Calculated surface energy and mean nearest-neighbour distance for a set of films that contain yttrium

The table lists the surface energy and mean nearest-neighbour distance of 9 films that contain yttrium, calculated at the PET-OMat-S level with UPET.

| crystal | crystal structure | film | surface energy (J/m²) | mean nearest-neighbour distance (Å) |
|---|---|---|---|---|
| YCu2Ge2(100) | I4/mmm | 4.0 Å | 1.2 | 2.5347 |
| LiYAlSi2(100) | Imm2 | 8.1 Å | 0.9 | 2.5865 |
| Y5Ru2(001) | C2/c | 3.6 Å | 1.1 | 2.6750 |
| Y2O3(0001) | R-3c | 5.0 Å | 1.2 | 2.1143 |
| YNbBe2Si2(11-20) | P-3m1 | 5.6 Å | 1.7 | 2.3976 |
| YCrO3(100) | Pnma | 5.5 Å | 1.5 | 1.9911 |
| YTiSi(100) | P4/nmm | 4.0 Å | 1.4 | 2.6522 |
| YP(001) | rock salt | 8.4 Å | 0.7 | 2.7898 |
| YAl2Ge2(11-20) | P-3m1 | 8.5 Å | 0.9 | 2.6468 |

With some exceptions, the crystals with a larger mean nearest-neighbour distance show a lower surface energy. This tendency is not without exceptions. Although YTiSi(100) has the larger mean nearest-neighbour distance (2.6522 Å against 2.5865 Å for LiYAlSi2(100)), its surface energy of 1.4 J/m² is higher than that of LiYAlSi2(100), 0.9 J/m². A similar mean nearest-neighbour distance does not imply a similar surface energy, as the case of YTiSi(100) (2.6522 Å, 1.4 J/m²) and YAl2Ge2(11-20) (2.6468 Å, 0.9 J/m²) shows.